Calculated maximum zone-centre phonon frequency without LO shift and formation energy of crystals that contain gold

Here we look at 14 crystals that contain gold. Their maximum zone-centre phonon frequency without LO shift and formation energy, given in the table, come from calculations with PBEsol carried out in GPAW 26.7.0.

```
crystal   structure  max. phonon at Γ, no LO shift (cm⁻¹)  formation energy (eV/atom)
Au3Sn        I4/mmm                                 127.9                      −0.079
HfAu2        I4/mmm                                 149.3                      −0.617
NaAuSe     P6_3/mmc                                 152.2                      −0.527
AgAu2Sn       P-6m2                                 153.7                      −0.004
InAu4Bi          R3                                 187.4                      −0.078
ZrAu2        I4/mmm                                 190.2                      −0.649
CuAuSnBi       P3m1                                 197.7                      −0.071
AlAu2        I4/mmm                                 201.0                      −0.358
TiAu2        I4/mmm                                 226.4                      −0.482
KMnAuS2       I-4m2                                 264.5                      −0.518
Au2BrCl        P3m1                                 285.3                       0.111
LiMgAuSn      F-43m                                 307.2                      −0.456
Al2CuAu        P3m1                                 339.6                      −0.093
LaAl3Au        I4mm                                 349.4                      −0.672
```

The maximum zone-centre phonon frequency without LO shift ranges from 127.9 cm⁻¹ for Au3Sn up to 349.4 cm⁻¹ for LaAl3Au. If we compare the formation energy with the maximum zone-centre phonon frequency without LO shift, no clear pattern emerges from these crystals. Averaging the maximum zone-centre phonon frequency without LO shift over the 3 crystals that contain aluminium gives 296.7 cm⁻¹, compared with 203.8 cm⁻¹ for the rest. Along TiAu2 226.4 cm⁻¹, ZrAu2 190.2 cm⁻¹, HfAu2 149.3 cm⁻¹, where only one element is exchanged for its heavier neighbour in the same group, the maximum zone-centre phonon frequency without LO shift goes down each time.